Lattice parameters a for a set of crystals of the CsCl type that contain selenium

For 10 crystals of the CsCl type that contain selenium I computed lattice parameters a at the PBE level in VASP. The table gives the values. The mean atomic mass is given by the formula and was not part of the calculations.

```
crystal  a (Å)  mean atomic mass (u)
TiSe      3.21                  63.4
BiSe      3.71                 144.0
ZnSe      3.34                  72.2
SnSe      3.69                  98.8
CdSe      3.56                  95.7
SeO       2.92                  47.5
PbSe      3.78                 143.1
MoSe      3.17                  87.5
InSe      3.63                  96.9
WSe       3.28                 131.4
```

I find the largest lattice parameter a for PbSe (3.78 Å) and the smallest for SeO (2.92 Å). As a rule, the lattice parameter a is larger where the mean atomic mass is higher, though not in every case. This does not hold for WSe and CdSe. Although WSe has the higher mean atomic mass (131.4 u against 95.7 u), its lattice parameter a of 3.28 Å is smaller than that of CdSe, 3.56 Å.